## Results for crystals of space group Pmm2 that contain platinum: maximum atomic spin moment, mean nearest-neighbour distance and density of states near the Fermi level

This table gives the maximum atomic spin moment, mean nearest-neighbour distance and density of states near the Fermi level of 16 crystals of space group Pmm2 that contain platinum. All values were calculated with PBEsol using VASP.

| crystal | max. spin moment of an atom (μB) | mean nearest-neighbour distance (Å) | DOS within 0.2 eV of the Fermi level (states/eV per atom) |
|---|---|---|---|
| MnCoPdPt5 | 3.43 | 2.6729 | 1.229 |
| MnFePdPt | 3.54 | 2.6575 | 0.869 |
| Mn2FePd4Pt | 3.84 | 2.6522 | 0.848 |
| Fe2Ni2AuPt3 | 3.12 | 2.5912 | 0.982 |
| MnFeCo2Pt4 | 3.52 | 2.5822 | 0.902 |
| Fe2CoPt2Ru3 | 2.66 | 2.5802 | 1.199 |
| MnFe2Ni2Pt3 | 3.24 | 2.5716 | 0.960 |
| Mn2Ni3Pd2Pt | 3.55 | 2.5620 | 0.973 |
| Mn2FeCu4Pt | 3.60 | 2.5591 | 0.598 |
| Fe4Ni2PdPt | 2.82 | 2.5548 | 0.768 |
| Fe2Ni3Pd2Pt | 3.10 | 2.5520 | 0.836 |
| CoCu5AgPt | 1.46 | 2.5175 | 0.793 |
| Mn2Co3Pt3 | 2.94 | 2.5006 | 1.469 |
| Ni6PdPt | 0.71 | 2.4869 | 1.830 |
| Mn2CoNi4Pt | 3.09 | 2.4832 | 1.185 |
| FeCo3Ni3Pt | 2.51 | 2.4503 | 1.022 |

Looking at the maximum atomic spin moments and mean nearest-neighbour distances together, a larger maximum atomic spin moment is mostly accompanied by a larger mean nearest-neighbour distance. For Mn2FeCu4Pt and Fe2Ni2AuPt3, the trend is reversed: Mn2FeCu4Pt has the larger maximum atomic spin moment of the two (3.60 μB and 3.12 μB), but the mean nearest-neighbour distance of Mn2FeCu4Pt (2.5591 Å) is smaller than that of Fe2Ni2AuPt3 (2.5912 Å). I obtain the largest maximum atomic spin moment for Mn2FePd4Pt, with 3.84 μB, and the smallest for Ni6PdPt, with 0.71 μB. The 9 crystals that contain manganese have a mean maximum atomic spin moment of 3.42 μB, compared with 2.34 μB for the others.